Maximum atomic spin moment, change in volume per atom, distance to the site's neighbours and gap between filled and empty levels of selected point defects in crystals that contain hydrogen

The maximum atomic spin moment, change in volume per atom, distance to the site's neighbours and gap between filled and empty levels of 11 point defects in crystals that contain hydrogen were calculated with PBEsol, using the unnamed plane-wave code, and are collected in the table.

```
crystal       crystal structure                      defect  max. spin moment of an atom (μB)  change in volume (%)  mean distance to neighbours (Å)  gap between filled and empty levels (eV)
Cd2H2BrClO2                P3m1                     11.1% S                               0.4                 -0.27                           2.7234                                     0.000
Na2H6SeSO10                  P1  Hg-doped, cell of 40 atoms                               0.2                  4.83                           2.6570                                     0.119
LiH3C3N3ClO3                R3m   S-doped, cell of 56 atoms                               0.5                  0.81                           2.0537                                     0.327
MnH4Cl2O2                  C2/m  Cr-doped, cell of 36 atoms                               4.0                 -0.40                           2.0036                                     0.812
CsPH2O4                    P2_1                      25% Sn                               0.1                  8.43                           1.9556                                     0.000
Cs2LiGaH4F2                C2/m  Ti-doped, cell of 40 atoms                               0.5                  2.59                           1.8878                                     0.965
KPH2O4                     Fdd2  Si-doped, cell of 32 atoms                               0.2                  2.63                           1.6420                                     0.031
PH4F                     P6_3mc   S-doped, cell of 36 atoms                               0.1                  5.35                           1.3879                                     0.000
KHF2                     I4/mcm   O-doped, cell of 32 atoms                               0.4                  0.65                           1.0765                                     0.605
MnHO2                    P2_1/c   N-doped, cell of 32 atoms                               3.0                 -2.37                           1.0554                                     0.092
CdHClO                   P6_3mc   N-doped, cell of 32 atoms                               0.2                  0.30                           1.0360                                     0.000
```

The mean gap between filled and empty levels is 0.010 eV over the 3 crystals that contain phosphorus and 0.365 eV over the remainder. Where the maximum atomic spin moment is larger, the gap between filled and empty levels is mostly larger too. The tendency does not hold for N-doped MnHO2 and O-doped KHF2. Although N-doped MnHO2 has the larger maximum atomic spin moment of the two (3.0 μB, 0.4 μB), its gap between filled and empty levels of 0.092 eV is smaller than the 0.605 eV of O-doped KHF2.